### Calculated volume per atom, density of states near the Fermi level and density for crystals that contain chromium

Below are 14 crystals that contain chromium with their volume per atom, density of states near the Fermi level and density, all computed at the WC level using SIESTA 5.4.2.

| crystal | structure | volume per atom (Å³) | DOS within 0.2 eV of the Fermi level (states/eV per atom) | density (g/cm³) |
|---|---|---|---|---|
| Cr4Sn2CN | P-3m1 | 12.696 | 0.71 | 7.71 |
| NbCrSi | P-62m | 13.808 | 0.52 | 6.93 |
| TiCrAlC | P-3m1 | 12.252 | 0.47 | 4.70 |
| Li2CrSe2 | P-4m2 | 20.976 | 0.42 | 3.54 |
| NbCrW2C4 | Pmm2 | 10.146 | 0.37 | 11.47 |
| ZrCrN2 | P-3m1 | 10.524 | 0.34 | 6.75 |
| Li2CrCoP2 | P-4m2 | 13.633 | 0.32 | 3.79 |
| BaCrTeS | Pmm2 | 27.820 | 0.31 | 5.21 |
| TiCrPb2O6 | P4/mmm | 11.733 | 0.30 | 8.64 |
| Na2TiCrO6 | P4/mmm | 10.602 | 0.24 | 3.79 |
| CrO2 | P4_2/mnm | 9.321 | 0.22 | 4.99 |
| VCrB7C | Pm | 7.332 | 0.12 | 4.32 |
| CrB4 | Immm | 7.341 | 0.11 | 4.31 |
| CrB4 | Pnnm | 7.275 | 0.09 | 4.35 |

Broadly, a higher density of states near the Fermi level goes with a larger volume per atom in this set. TiCrAlC runs against this trend: its density of states near the Fermi level is higher than that of BaCrTeS (0.47 states/eV per atom against 0.31 states/eV per atom), yet its volume per atom, at 12.252 Å³, is smaller than the 27.820 Å³ of BaCrTeS. Taken as a group, the 3 crystals that contain boron have a mean density of states near the Fermi level of 0.11 states/eV per atom, while the others have one of 0.38 states/eV per atom.

Not all of these crystals are necessarily possible to make, since some exist only on paper, and calculations of this kind cannot decide this.